The volume per atom and band gap of 16 crystals that contain calcium are given below. These values come from calculations with PBE in VASP.

| crystal | structure | volume per atom (Å³) | band gap (eV) |
|---|---|---|---|
| Ca4SeS3O12 | Pm | 14.5 | 4.01 |
| CaZrO3 | Imma | 13.4 | 3.60 |
| SrCaZr2O6 | Cmmm | 13.9 | 3.26 |
| CaTi2O5 | Pmmn | 13.4 | 3.02 |
| CaTiSnPbO6 | F-43m | 12.9 | 2.90 |
| BaCaWPbO6 | I-4 | 14.9 | 2.71 |
| CaCdI2F2 | R-3m | 35.8 | 2.58 |
| Ca2SbPO6 | Fm-3m | 12.2 | 1.98 |
| Ca3In2N4 | C2/c | 16.1 | 0.84 |
| Ca2TaSnO6 | P4/mmm | 13.7 | 0.00 |
| CaVO3 | cubic perovskite | 11.0 | 0.00 |
| CaLaTa2O6 | Fm-3m | 13.3 | 0.00 |
| CaNdTaZnO6 | F-43m | 12.8 | 0.00 |
| BaCaMg2Zn2 | Amm2 | 26.6 | 0.00 |
| CaNi2As2 | I4/mmm | 16.8 | 0.00 |
| CaNb2Se6 | P4_2/mnm | 27.2 | 0.00 |

Does the volume per atom follow the band gap? For these crystals, no clear pattern emerges.